For 6 crystals with the rock-salt structure, PBEsol+D3(BJ) calculations in VASP 6.6.1 yield the band gaps shown in the table. Unlike the other columns, the mean atomic mass follows from the formula rather than from the calculations. Calculated with PBEsol+D3(BJ), band gaps usually fall below measured ones.

| crystal | mean atomic mass (u) | band gap (eV) |
|---|---|---|
| VH | 26.0 | 0.00 |
| NaCl | 29.2 | 5.23 |
| KBr | 59.5 | 4.50 |
| ZrS | 61.6 | 0.00 |
| SnSe | 98.8 | 0.29 |
| PbSe | 143.1 | 0.04 |

These results do not tie the mean atomic mass to the band gap in any consistent way.